Calculated volume per atom and lattice parameter c of crystals of the WC type

The table below lists the volume per atom and lattice parameter c of 13 crystals of the WC type, calculated with SevenNet-0 in SevenNet 0.13.0.

| crystal | volume per atom (Å³) | c (Å) |
|---|---|---|
| VN | 8.63 | 2.647 |
| TaN | 10.95 | 2.900 |
| FeNi | 11.17 | 4.098 |
| CoRh | 12.61 | 4.138 |
| CuRh | 13.39 | 4.304 |
| NiMo | 13.39 | 4.312 |
| FePd | 14.05 | 4.269 |
| FePt | 14.14 | 4.250 |
| RuMo | 14.93 | 4.441 |
| RuW | 15.12 | 4.487 |
| AgPt | 16.55 | 4.810 |
| HfS | 17.23 | 3.458 |
| ZrHf | 23.00 | 5.132 |

The volume per atom ranges from 8.63 Å³ for VN to 23.00 Å³ for ZrHf. There is a tendency for the lattice parameter c to increase along with the volume per atom: crystals with a larger volume per atom mostly have a larger lattice parameter c. One departure from the trend involves HfS and NiMo: HfS has the larger volume per atom of the two (17.23 Å³ versus 13.39 Å³) but the smaller lattice parameter c (3.458 Å versus 4.312 Å). Along the series FeNi 11.17 Å³, FePd 14.05 Å³, FePt 14.14 Å³, in which a single element is replaced by its heavier congener, the volume per atom rises monotonically.